# Electron affinity, band gap and ionisation energy for a set of films with (11-20) faces

We report here the electron affinity, band gap and ionisation energy of 15 films with (11-20) faces. Each value comes from a PBE calculation run in VASP.

\begin{tabular}{lrrrrr}
\hline
crystal & crystal structure & film & electron affinity (eV) & band gap (eV) & ionisation energy (eV) \\
\hline
SiC(11-20) & wurtzite & 4.6 Å, H-capped & 1.792 & 3.69 & 5.5 \\
LuYO3(11-20) & P-3m1 & 3.6 Å & 1.991 & 2.70 & 4.7 \\
Ge(11-20) & P6\_3/mmc & 4.1 Å, H-capped & 2.737 & 2.65 & 5.4 \\
Al2GaSbAs2(11-20) & P3m1 & 4.2 Å & 3.676 & 1.66 & 5.3 \\
Al2BAs3(11-20) & P3m1 & 3.8 Å & 3.889 & 1.58 & 5.5 \\
Ga2SbAs(11-20) & P3m1 & 8.5 Å & 3.847 & 1.08 & 4.9 \\
Li2ZnCdP2(11-20) & R3m & 6.3 Å & 3.435 & 0.92 & 4.4 \\
In4SbAs3(11-20) & P3m1 & 6.7 Å & 4.157 & 0.90 & 5.1 \\
Ga5In10Sb4As11(11-20) & – & 11 Å, Sb at the surface & 4.088 & 0.60 & 4.7 \\
MgSnAs2(11-20) & – & 9 Å, As at the surface & 4.522 & 0.56 & 5.1 \\
MgAl2N2(11-20) & R-3m & 7.6 Å & 3.403 & 0.55 & 3.9 \\
Cd2Si2As3P(11-20) & – & 8 Å, P at the surface & 4.581 & 0.40 & 5.0 \\
SrCaAl4Si4(11-20) & – & 8 Å, Sr at the surface & 3.140 & 0.33 & 3.5 \\
ZnGeSeC(11-20) & R3m & 5.3 Å & 4.337 & 0.32 & 4.7 \\
Al8SiGeC4(11-20) & – & 7 Å, Ge at the surface & 3.902 & 0.27 & 4.2 \\
\hline
\end{tabular}

Of all entries, Al8SiGeC4(11-20) shows the smallest band gap, 0.27 eV, and SiC(11-20) the largest, 3.69 eV. When the crystals are compared pairwise, the one with the larger band gap mostly has the higher ionisation energy too. Against this trend, Li2ZnCdP2(11-20) has a larger band gap than Cd2Si2As3P(11-20) (0.92 eV versus 0.40 eV), and still the ionisation energy of Li2ZnCdP2(11-20) is lower: 4.4 eV against 5.0 eV. A further exception appears for LuYO3(11-20) and In4SbAs3(11-20). Here LuYO3(11-20) has a larger band gap, 2.70 eV compared with 0.90 eV, but an ionisation energy that is lower, 4.7 eV compared with 5.1 eV. Although MgSnAs2(11-20) and MgAl2N2(11-20) are very close in band gap, at 0.56 eV and 0.55 eV, their values of the ionisation energy, 5.1 eV and 3.9 eV, are clearly apart.